Below are the volume per atom, elastic constant C44 and density of 13 crystals of two elements. We calculated them with PET-OMat-S, using UPET.

<table>
<tr><th>crystal</th><th>volume per atom (Å³)</th><th>C44 (GPa)</th><th>density (g/cm³)</th></tr>
<tr><td>Cr3Re (P4/mmm)</td><td>12.6</td><td>116</td><td>11.305</td></tr>
<tr><td>NbAl (P4/mmm)</td><td>17.0</td><td>89</td><td>5.859</td></tr>
<tr><td>ScAg (CsCl type)</td><td>20.3</td><td>41</td><td>6.249</td></tr>
<tr><td>MnFe4 (I4/mmm)</td><td>11.1</td><td>111</td><td>8.343</td></tr>
<tr><td>Fe4C (Pm-3m)</td><td>10.6</td><td>31</td><td>7.344</td></tr>
<tr><td>ScTe (NiAs type)</td><td>26.0</td><td>57</td><td>5.514</td></tr>
<tr><td>Zr10Al7 (P-31m)</td><td>20.6</td><td>24</td><td>5.233</td></tr>
<tr><td>MnHg3 (P4/mmm)</td><td>21.5</td><td>13</td><td>12.686</td></tr>
<tr><td>MnZn (CsCl type)</td><td>13.6</td><td>96</td><td>7.340</td></tr>
<tr><td>WSi2 (P6_422)</td><td>13.6</td><td>122</td><td>9.753</td></tr>
<tr><td>KPb2 (cubic Laves)</td><td>36.7</td><td>0</td><td>6.832</td></tr>
<tr><td>NaPb (CsCl type)</td><td>28.7</td><td>19</td><td>6.656</td></tr>
<tr><td>CoGe2 (fluorite)</td><td>15.1</td><td>44</td><td>7.505</td></tr>
</table>

Here elastic constant C44 and volume per atom mostly move in opposite directions. A higher elastic constant C44 usually comes with a smaller volume per atom. Compare NbAl and Fe4C. NbAl has the higher elastic constant C44, 89 GPa against 31 GPa. But its volume per atom, 17.0 Å³, is larger than the 10.6 Å³ of Fe4C. Likewise, compare ScTe with ScAg. With 57 GPa, ScTe has the higher elastic constant C44, while ScAg has 41 GPa. Still, the volume per atom of ScTe is larger: 26.0 Å³, whereas ScAg has 20.3 Å³. The elastic constant C44 ranges from 0 GPa for KPb2 to 122 GPa for WSi2.